Values of minimum optical phonon frequency, density, maximum zone-centre phonon frequency without LO shift and Young's modulus for 9 crystals that contain nitrogen. They were calculated in MACE 0.3.16 with MACE-MPA-0+D3(BJ).

```
crystal           min. optical phonon at Γ (cm⁻¹)  density (g/cm³)  max. phonon at Γ, no LO shift (cm⁻¹)  Young's modulus (GPa)
ScAlB2N4 (P-42m)                              245             3.54                                   889                 232.46
ZnGa6SiN8 (Pm)                                100             5.80                                   858                 249.94
Al4Ga4PN7 (Cm)                                 92             4.48                                   742                 204.18
Sn3N4 (P6_3/m)                                -80             5.83                                   730                  99.85
ZnGeN2 (R3m)                                  113             5.82                                   729                 193.34
Sc4AlInN6 (C2/m)                              157             5.13                                   639                 358.44
Y7AlN8 (Cm)                                    70             4.91                                   558                 137.17
YSc2N3 (Immm)                                 189             4.93                                   557                 350.19
La4Te3N2 (Pnnm)                                20             6.11                                   435                  57.14
```

Minimum optical phonon frequency and Young's modulus tend to rise together. Where the minimum optical phonon frequency is higher, the Young's modulus is mostly higher. Compare ScAlB2N4 with Sc4AlInN6. ScAlB2N4 has the higher minimum optical phonon frequency (245 cm⁻¹ against 157 cm⁻¹), but its Young's modulus is lower (232.46 GPa against 358.44 GPa). The highest minimum optical phonon frequency is that of ScAlB2N4, at 245 cm⁻¹. The lowest minimum optical phonon frequency is that of Sn3N4, at -80 cm⁻¹.

In this table, an imaginary frequency is given with a minus sign. A structure with one is not stable as it stands.